Calculations with LDA in VASP give the minimum direct gaps of 11 crystals of three elements, collected in the table. Prior relaxation of the structures used PBEsol. The mean atomic mass is not a calculated result but follows from the chemical formula.

| crystal | mean atomic mass (u) | minimum direct gap (eV) |
|---|---|---|
| Sc4GaN5 (R-3m) | 32.0 | 1.21 |
| NbAlO4 (P2_1) | 30.6 | 2.64 |
| Cd4Te3Se (Cm) | 113.9 | 0.29 |
| ZrHf3O8 (Pmm2) | 62.9 | 4.41 |
| CaLiP (P-62m) | 26.0 | 1.23 |
| Ba4Nb2O9 (P6_3/m) | 58.6 | 3.56 |
| Al5GaN6 (P31m) | 24.1 | 3.80 |
| Ga3In2N5 (R3m) | 50.9 | 0.21 |
| SrHfO3 (I4/mcm) | 62.8 | 4.06 |
| Sc3InN4 (Pm-3m) | 38.2 | 0.58 |
| Ga3AlN4 (R-3m) | 36.5 | 1.50 |

ZrHf3O8 has the largest minimum direct gap in the table at 4.41 eV, while Ga3In2N5 has the smallest at 0.21 eV. The data give no clear link between the mean atomic mass and the minimum direct gap. A mean minimum direct gap of 3.67 eV is found for the 4 crystals that contain oxygen, against 1.26 eV for all others.